# Gap between filled and empty levels, defect formation energy and maximum atomic spin moment for a set of point defects in crystals that contain sulfur

This section reports gap between filled and empty levels, defect formation energy and maximum atomic spin moment of 8 point defects in crystals that contain sulfur, computed with PBEsol in Quantum ESPRESSO 7.5.

```
crystal	crystal structure	defect	gap between filled and empty levels (eV)	defect formation energy (eV)	max. spin moment of an atom (μB)
Zn2SeS	P-4m2	Zn-on-S antisite, cell of 32 atoms	0.000	4.7	0.154
Al2CS	Cm	Al vacancy (3-fold site), −1.6% biaxial strain in the (11-20) plane, cell of 31 atoms	0.000	6.1	0.189
ScInCS	P3m1	In vacancy, cell of 35 atoms	0.000	4.0	0.123
Al2S3	R-3c	S-on-Al antisite, cell of 30 atoms	0.064	2.2	0.224
Sb2S3	–	Sb-on-S antisite (1-fold site), sheet, cell of 30 atoms	0.142	1.4	0.218
MnS	R-3m	H interstitial, cell of 29 atoms	0.271	1.4	3.830
CrAuS2	R-3m	S vacancy, cell of 31 atoms	0.293	2.4	2.576
Mn2SeS	R-3m	S-on-Se antisite, cell of 28 atoms	0.331	-0.4	3.960
```

In this table the defect formation energy is highest for the Al vacancy in Al2CS and lowest for the S-on-Se antisite in Mn2SeS, with values of 6.1 eV and -0.4 eV. There is a tendency for the gap between filled and empty levels to be smaller in crystals whose defect formation energy is higher, with some exceptions. The tendency does not hold for the S vacancy in CrAuS2 compared with the Sb-on-S antisite in Sb2S3. With a higher defect formation energy (2.4 eV, against 1.4 eV for the Sb-on-S antisite in Sb2S3), the S vacancy in CrAuS2 has a larger gap between filled and empty levels, 0.293 eV against 0.142 eV.